## Calculated density, mean nearest-neighbour distance and formation energy of crystals of space group Amm2 that contain nitrogen

For 15 crystals of space group Amm2 that contain nitrogen, the table gives density, mean nearest-neighbour distance and formation energy. The values come from r2SCAN calculations that I run in VASP 6.6.1. No calculation goes into the mean atomic mass. The formula fixes it.

```
crystal       density (g/cm³)  mean nearest-neighbour distance (Å)  formation energy (eV/atom)  mean atomic mass (u)
Al3B3SbN5                3.13                                1.650                      -0.394                    25
Nb6Si2CN3                7.06                                2.273                      -0.478                    56
Ba4Bi2PN                 5.87                                3.004                      -0.801                   127
Sr4Bi2PN                 5.45                                2.881                      -0.838                   102
NbV2CN2                  6.49                                2.036                      -0.850                    39
Ca4Bi2PN                 4.86                                2.735                      -0.892                    78
HfPN3                    5.91                                1.723                      -1.118                    50
Al3InN4                  4.49                                1.917                      -1.195                    31
Ti3VW2N6                 9.36                                2.108                      -1.250                    54
Zr2TiTaN2                8.40                                2.154                      -1.303                    73
TaNb4VN6                 9.20                                2.170                      -1.312                    57
Hf2Ta3N5                14.39                                2.234                      -1.415                    97
HfTaNb4N6               10.46                                2.199                      -1.429                    68
Hf3Nb5N8                10.41                                2.182                      -1.523                    70
Zr2Hf2TaNbN6            10.84                                2.205                      -1.703                    75
```

The formation energy and the density mostly run against each other. A higher formation energy usually comes with a lower density. Against this tendency, Nb6Si2CN3 has a higher formation energy than Al3InN4 (-0.478 eV/atom against -1.195 eV/atom) and yet a higher density (7.06 g/cm³ against 4.49 g/cm³). The mean formation energy is -1.438 eV/atom among the crystals that contain hafnium (there are 5) and -0.931 eV/atom among the others. The formation energy is highest for Al3B3SbN5, at -0.394 eV/atom, and lowest for Zr2Hf2TaNbN6, at -1.703 eV/atom.